# The surface energy and mean nearest-neighbour distance of films with (110) faces that contain carbon from calculation

I calculated the surface energy and mean nearest-neighbour distance of 18 films with (110) faces that contain carbon with MACE-MPA-0, using MACE, and collect the results in the table below.

```
crystal          crystal structure    film  surface energy (J/m²)  mean nearest-neighbour distance (Å)
TiC(110)                 rock salt   4.6 Å                  3.558                                2.081
HfTa2Mo2C5(110)               C2/m  11.9 Å                  2.676                                2.124
TaC(110)                 rock salt   9.5 Å                  2.651                                2.170
TiCr2WC2(110)                 P4mm   4.3 Å                  2.286                                1.966
Nb6C5(110)                    C2/m   9.0 Å                  2.269                                2.102
ZrHfC2(110)                 P4/mmm   7.0 Å                  2.041                                2.311
ZrTiC2(110)                 P4/mmm   4.5 Å                  1.993                                2.131
HfNbC2(110)                 P4/mmm   4.6 Å                  1.906                                2.185
NbC(110)               zinc blende   5.1 Å                  1.858                                2.037
Hf2TiC2O(110)               I4/mmm   4.5 Å                  1.774                                2.120
Hf2CN(110)                  P4/mmm   9.2 Å                  1.773                                2.229
TaNbC2(110)                 P4/mmm  11.1 Å                  1.718                                2.180
HfTi2CN2(110)               I4/mmm   6.6 Å                  1.628                                2.120
TiCrCN(110)                 P4/mmm   4.2 Å                  1.459                                1.977
BC2N(110)                   P222_1   5.1 Å                  1.413                                1.389
ZrAlC2(110)                 P4/mmm   9.1 Å                  1.237                                2.213
V2CN(110)                   P4/mmm   6.2 Å                  1.215                                1.993
GeSiC2(110)                 P4/mmm   8.5 Å                  0.514                                2.062
```

The surface energy and the mean nearest-neighbour distance show no consistent relation across these crystals. In this set, the mean nearest-neighbour distance is largest for ZrHfC2(110) and smallest for BC2N(110), at 2.311 Å and 1.389 Å respectively.